**Point defects in crystals that contain selenium: maximum shift of a host atom, defect formation energy and outward shift of the neighbours**

Each row is one of 15 point defects in crystals that contain selenium. The columns give maximum shift of a host atom, defect formation energy and outward shift of the neighbours. Every value was calculated with PET-OMat-S+D3(BJ), using UPET.

| crystal | crystal structure | defect | max. shift of a host atom (Å) | defect formation energy (eV) | mean outward shift of neighbours (Å) |
|---|---|---|---|---|---|
| Ga2SeS | P-6m2 | S-on-Se antisite, cell of 32 atoms | 0.03 | -0.4 | 0.0 |
| WSeS | P3m1 | Se-on-S antisite (site 3 of 4), cell of 36 atoms | 0.05 | 0.5 | 0.0 |
| W4TeSe7 | P3m1 | W vacancy (site 2 of 4), cell of 35 atoms | 0.06 | 4.3 | -0.1 |
| WMoSeS3 | P3m1 | S-on-Mo antisite, cell of 24 atoms | 0.11 | 5.4 | 0.1 |
| Mo4SeS7 | P3m1 | Se-on-Mo antisite (site 2 of 4), cell of 48 atoms | 0.14 | 5.8 | 0.1 |
| Cd2TeSe | R3m | Te-on-Se antisite, cell of 28 atoms | 0.15 | 0.3 | 0.1 |
| BiSbTe2Se | R3m | Sb vacancy (site 1 of 2), cell of 29 atoms | 0.16 | 1.7 | -0.1 |
| W2Se3S | P3m1 | Se-on-W antisite (next to 6 Se), cell of 24 atoms | 0.17 | 4.4 | 0.1 |
| WMoSe4 | P-6m2 | Se-on-W antisite, cell of 24 atoms | 0.17 | 4.2 | 0.1 |
| GaIn3TeSe3 | P3m1 | In-on-Ga antisite, cell of 32 atoms | 0.21 | 0.2 | 0.1 |
| Sb4Te5Se | R-3m | Sb vacancy (next to 3 Se and 3 Te), cell of 29 atoms | 0.24 | 1.5 | 0.0 |
| ZrHf3Se3S5 | Pm | S vacancy (site 4 of 5), cell of 35 atoms | 0.37 | 3.3 | 0.3 |
| ZrSnSeS3 | P3m1 | S vacancy (site 1 of 3), cell of 23 atoms | 0.65 | 1.9 | 0.0 |
| GaInSe2 | R3m | In vacancy, cell of 27 atoms | 0.76 | 2.8 | 0.0 |
| Zn6Te5Se | P3m1 | Te vacancy (site 4 of 5), cell of 35 atoms | 0.86 | 3.1 | -0.5 |

Knowing the defect formation energy of a crystal here says little about its maximum shift of a host atom. No crystal here exceeds the Te vacancy in Zn6Te5Se in maximum shift of a host atom, at 0.86 Å. None falls below the S-on-Se antisite in Ga2SeS, at 0.03 Å. Mean maximum shift of a host atom: 0.11 Å for the 5 crystals that contain tungsten, 0.36 Å for all others.